## Crystals of three elements: density, formation energy and volume per atom

The table lists density, formation energy and volume per atom for 8 crystals of three elements, calculated with PBEsol in VASP.

\begin{tabular}{lrrrr}
\hline
crystal & structure & density (g/cm³) & formation energy (eV/atom) & volume per atom (Å³) \\
\hline
WMo3O8 & Cmmm & 7.6 & -2.03 & 10.92 \\
Ti5NbN6 & P-3m1 & 6.1 & -1.83 & 9.50 \\
Sc3AuPt2 & P-3m1 & 11.2 & -1.07 & 17.85 \\
ZrIrP2 & P4/nmm & 9.2 & -0.88 & 15.62 \\
RbAuTe & P6\_3/mmc & 6.9 & -0.63 & 32.92 \\
Pb5S4O & I4/mmm & 8.2 & -0.57 & 24.05 \\
Ca3LaIn4 & I-4m2 & 5.3 & -0.52 & 28.04 \\
TlSbSe2 & R-3m & 7.3 & -0.34 & 27.52 \\
\hline
\end{tabular}

The highest formation energy in the table belongs to TlSbSe2 (−0.34 eV/atom), the lowest to WMo3O8 (−2.03 eV/atom). A larger volume per atom mostly goes with a higher formation energy in this table. Compared with TlSbSe2, RbAuTe has a larger volume per atom (32.92 Å³ against 27.52 Å³) but a lower formation energy (−0.63 eV/atom against −0.34 eV/atom), contrary to the tendency.